Calculated minimum direct gap, electron affinity and ionisation energy of films with (100) faces

For a first look at films with (100) faces, the table shows the minimum direct gap, electron affinity and ionisation energy of 11 of them, as calculated with LDA in Quantum ESPRESSO. A different method, r2SCAN, was used earlier to relax the crystal structures.

```
crystal,crystal structure,film,minimum direct gap (eV),electron affinity (eV),ionisation energy (eV)
Sc3InN4(100),I4/mmm,4.5 Å,1.3,2.983,4.29
SiC(100),C2/m,19.9 Å,0.9,3.802,4.33
SiGe(100),Ama2,"7.8 Å, H-capped",1.1,3.625,4.69
Cd2TeSe(100),Pmn2_1,8.9 Å,1.2,4.460,5.68
CsCSN(100),Pnma,15.9 Å,4.1,1.691,5.73
GaB2N3(100),Imm2,8.2 Å,2.4,4.048,6.10
PbHBrO(100),Pnma,10.9 Å,2.8,4.138,6.82
HfO2(100),Pca2_1,10.4 Å,4.1,3.290,7.41
V2O5(100),Pmmn,3.5 Å,2.5,5.569,7.99
SiO2(100),rutile,12.6 Å,4.7,4.098,8.80
NaBF4(100),Cmcm,10.2 Å,7.8,1.982,9.74
```

The minimum direct gap runs from 0.9 eV for SiC(100) up to 7.8 eV for NaBF4(100). As a general tendency, the minimum direct gap is larger where the ionisation energy is higher.

The trend is not followed by V2O5(100) and CsCSN(100). The ionisation energy of V2O5(100) is higher (7.99 eV, against 5.73 eV for CsCSN(100)), while the minimum direct gap of V2O5(100), at 2.5 eV, is smaller than the 4.1 eV of CsCSN(100). For Cd2TeSe(100), the ionisation energy is 5.68 eV and the minimum direct gap is 1.2 eV. For CsCSN(100), the ionisation energy is close at 5.73 eV, but the minimum direct gap is clearly different at 4.1 eV.